This data set lists the formation energy and mean nearest-neighbour distance of 17 crystals that contain tantalum, all calculated with r2SCAN in VASP 6.6.1.

| crystal | structure | formation energy (eV/atom) | mean nearest-neighbour distance (Å) |
|---|---|---|---|
| HfTaZnPt | P4mm | -0.37 | 2.81 |
| Ta3As5 | P4/mmm | 0.07 | 2.78 |
| TiTaWSi6 | P2 | -0.42 | 2.53 |
| ZrTaW2Si8 | C222 | -0.30 | 2.52 |
| Ta3CS2 | Amm2 | -0.46 | 2.23 |
| Ta5WN6 | Pmm2 | -1.16 | 2.21 |
| Hf2TaW2C5 | C2/m | -0.58 | 2.19 |
| TaClF3 | cubic perovskite | -2.36 | 2.19 |
| ZrTa2N3 | I4/mmm | -1.30 | 2.19 |
| Ta2VC3 | C2/m | -0.65 | 2.17 |
| Ta6CN2 | P-31m | -0.93 | 2.16 |
| TaNb3Mo2C3 | P3m1 | -0.49 | 2.16 |
| TaNbN2 | Pm | -1.38 | 2.08 |
| TaWCN | P-6 | -0.53 | 2.07 |
| Ta2NbWO8 | Pmmm | -2.60 | 2.00 |
| Ta2O5 | C2/m | -2.96 | 1.87 |
| TaNb2VO10 | Amm2 | -2.78 | 1.81 |

The mean nearest-neighbour distances and formation energies in the table broadly rise together, so that a crystal with a larger mean nearest-neighbour distance usually also has a higher formation energy. An example that runs the other way is TaClF3, whose mean nearest-neighbour distance of 2.19 Å is larger than the 2.07 Å of TaWCN, while its formation energy, -2.36 eV/atom, is lower than the -0.53 eV/atom found for TaWCN. Another case of this kind involves Ta5WN6 and TaNb3Mo2C3. With 2.21 Å, the mean nearest-neighbour distance of Ta5WN6 is larger than the 2.16 Å found for TaNb3Mo2C3, and yet the formation energy of Ta5WN6 (-1.16 eV/atom) is lower than that of TaNb3Mo2C3 (-0.49 eV/atom).